**Electron affinity, ionisation energy and band gap for single layers**

Each of the 8 single layers below appears with its electron affinity, ionisation energy and band gap, computed with revTPSS in VASP 6.6.1. With PBE+D3(BJ), the crystal structures had been relaxed prior to the calculations reported here.

```
crystal,electron affinity (eV),ionisation energy (eV),band gap (eV)
HfSe2,5.02,5.6,0.6
MnBi2Te4,3.98,4.8,0.8
MoSe2,3.82,5.4,1.6
SnS2,5.15,6.8,1.7
InSe,4.30,6.1,1.8
WMoS4,4.03,5.8,1.8
PtO2,5.18,7.1,1.9
BiClO,4.65,7.5,2.8
```

Crystals with a higher ionisation energy mostly have a larger band gap as well. One case against the tendency: SnS2, with a higher ionisation energy than WMoS4 (6.8 eV against 5.8 eV), has a band gap of 1.7 eV, which is smaller than the 1.8 eV of WMoS4. For ionisation energy, the extremes are BiClO with 7.5 eV and MnBi2Te4 with 4.8 eV.